The numbers in this table are calculated, not measured: elastic constant C44, formation energy and Poisson's ratio for 14 crystals that contain hafnium, from PBEsol runs in the unnamed code.

| crystal | C44 (GPa) | formation energy (eV/atom) | Poisson's ratio |
|---|---|---|---|
| ZrHfCu (I4mm) | 72.6 | −0.1503 | 0.31 |
| HfAlCN (R3m) | 79.9 | −0.8871 | 0.29 |
| HfTi3Al2C2 (P3m1) | 112.2 | −0.7350 | 0.18 |
| Zr2HfN3 (I4/mmm) | 123.7 | −1.9196 | 0.25 |
| HfWC (P3m1) | 103.4 | −0.4547 | 0.30 |
| Ba2HfTaO6 (Fm-3m) | 75.3 | −3.1983 | 0.28 |
| HfTi4N4 (I4/m) | 127.6 | −1.7717 | 0.25 |
| HfWSi (P3m1) | 87.5 | 0.0190 | 0.40 |
| HfIn3N4 (Pm-3m) | 57.1 | −0.1931 | 0.33 |
| Hf3Si3N8 (P-6) | 29.8 | −1.2139 | 0.39 |
| YHfC2 (R-3m) | 131.9 | −0.5111 | 0.24 |
| HfO2 (P4_2/nmc) | 24.2 | −3.5206 | 0.34 |
| Hf2CN4 (P-3m1) | 15.7 | −1.1824 | 0.41 |
| ZrHfMo4N6 (P312) | 264.8 | −0.9127 | 0.23 |

The elastic constant C44 runs from 15.7 GPa for Hf2CN4 up to 264.8 GPa for ZrHfMo4N6. There is a general tendency for a higher elastic constant C44 to come with a lower Poisson's ratio. HfWSi and ZrHfCu don't fit this. The elastic constant C44 of HfWSi is higher (87.5 GPa vs. 72.6 GPa), but its Poisson's ratio of 0.40 is higher than the 0.31 of ZrHfCu. On average, the elastic constant C44 is 153.7 GPa for the 3 crystals that contain zirconium and 76.8 GPa for the others. Calculations of this kind don't show whether all of these crystals can be made, and some exist only on paper.